## Maximum gap near the Fermi level and defect formation energy for a set of point defects in crystals that contain arsenic

Below are 8 point defects in crystals that contain arsenic with their maximum gap near the Fermi level and defect formation energy. The values come from calculations with PBE, run in VASP.

| crystal | crystal structure | defect | max. gap near the Fermi level (eV) | defect formation energy (eV) |
|---|---|---|---|---|
| Ba2As2Se5 | P2_1 | Ba interstitial, cell of 37 atoms | 0.841 | −1.2 |
| Al2SbAs | Cm | As-on-Sb antisite (site 3 of 3), cell of 24 atoms | 0.660 | −0.7 |
| Al4SbAsP2 | Cm | As-on-P antisite (site 2 of 2), cell of 32 atoms | 0.818 | 0.2 |
| AlBSbAs | R3m | B-on-Al antisite, cell of 28 atoms | 0.840 | 1.3 |
| LiGaAsI | R3m | I-on-Li antisite, cell of 28 atoms | 0.597 | 1.7 |
| Al8Sb3As2P3 | P3m1 | Sb-on-Al antisite (next to 1 As and 3 Sb), cell of 48 atoms | 0.378 | 1.8 |
| Ga4As3P | P-43m | P vacancy, cell of 31 atoms | 0.625 | 3.3 |
| YZnAsO | P4/nmm | O vacancy, cell of 31 atoms | 0.371 | 6.1 |

The defect formation energy ranges from −1.2 eV for the Ba interstitial in Ba2As2Se5 to 6.1 eV for the O vacancy in YZnAsO. The defect formation energy and the maximum gap near the Fermi level tend to move in opposite directions. A higher defect formation energy mostly goes with a smaller maximum gap near the Fermi level. The B-on-Al antisite in AlBSbAs is an exception. Its defect formation energy is higher than that of the As-on-Sb antisite in Al2SbAs (1.3 eV against −0.7 eV). But its maximum gap near the Fermi level is larger: 0.840 eV against 0.660 eV.

Defect energies here are for neutral defects. Atoms come from or go to the pure elements.